Band gap and density for a set of crystals of three elements

In the table below are the band gap and density of 10 crystals of three elements. These values were not taken from elsewhere but calculated by us with RPBE+D3 in VASP.

```
crystal           band gap (eV)  density (g/cm³)
Ga2SbAs (P-4m2)           0.000            5.273
InB3N4 (P-43m)            3.437            5.184
AlInAs2 (P-4m2)           0.688            4.664
Cd3HgS4 (P-43m)           0.813            5.361
BiIO (P4/nmm)             1.510            7.596
Li2BrCl (P4/mmm)          5.728            2.815
MgSnO2 (P4mm)             1.429            4.272
Bi2Te2Se (P2/m)           0.490            7.443
InAlSb2 (P-4m2)           0.466            4.900
GaBP2 (P-4m2)             0.431            3.756
```

Of all the entries, BiIO shows the highest density, namely 7.596 g/cm³, and Li2BrCl the lowest, namely 2.815 g/cm³. Knowing the band gap of a crystal in this table tells us little about its density. The band gaps obtained with RPBE+D3 generally fall short of measured values.